For 16 point defects in crystals that contain rhodium, the distance to the site's neighbours and change in volume per atom were calculated with MACE-MPA-0 in MACE, and the results are collected in the table.

| crystal | crystal structure | defect | mean distance to neighbours (Å) | change in volume (%) |
|---|---|---|---|---|
| MgRh2O4 | spinel | Sb-doped, cell of 28 atoms | 2.21 | 3.723 |
| CoRh | WC type | 12.5% Pd | 2.70 | 1.970 |
| Ti2Al2RhRu3 | P4/mmm | Au-doped, cell of 32 atoms | 2.87 | 0.897 |
| RhRu9 | P-6m2 | 11.1% Pd | 2.75 | 0.843 |
| Al5Rh2 | P6_3/mmc | Ir-doped, cell of 28 atoms | 2.53 | 0.573 |
| RhIr3O8 | Cmmm | N-doped, cell of 24 atoms | 1.95 | 0.171 |
| NaRhO2 | R-3m | 14.3% Ca | 2.38 | 0.097 |
| AlRh | CsCl type | Zn-doped, cell of 32 atoms | 2.63 | 0.070 |
| Al4RhIr | P4/mmm | Ru-doped, cell of 24 atoms | 2.60 | -0.004 |
| Zr2Rh2BiSb | R3m | Sn-doped, cell of 24 atoms | 2.76 | -0.541 |
| YRh2Ge2 | I4/mmm | 10% Si | 2.40 | -0.729 |
| Zr2Rh | I4/mcm | Ni-doped, cell of 24 atoms | 2.78 | -0.951 |
| BaRh2As2 | I4/mmm | Al-doped, cell of 25 atoms | 2.46 | -1.003 |
| YRh2Si2 | I4/mmm | Co-doped, cell of 25 atoms | 2.32 | -1.036 |
| Rh2Sn | Pnma | Al-doped, cell of 24 atoms | 2.68 | -1.639 |
| Rh3Pb2Se2 | R-3m | Al-doped, cell of 28 atoms | 2.74 | -1.647 |

The change in volume per atom does not follow the distance to the site's neighbours in any clear way for these crystals. The distance to the site's neighbours does not settle the change in volume per atom, as CoRh with 12.5% Pd and Al-doped Rh2Sn show. Their distance to the site's neighbours is close (2.70 Å against 2.68 Å), while their change in volume per atom is 1.970 % against -1.639 %. Among these crystals, the change in volume per atom is largest for Sb-doped MgRh2O4 and smallest for Al-doped Rh3Pb2Se2, at 3.723 % and -1.647 % respectively. The 3 crystals that contain oxygen have a mean change in volume per atom of 1.330 %, compared with -0.246 % for the others.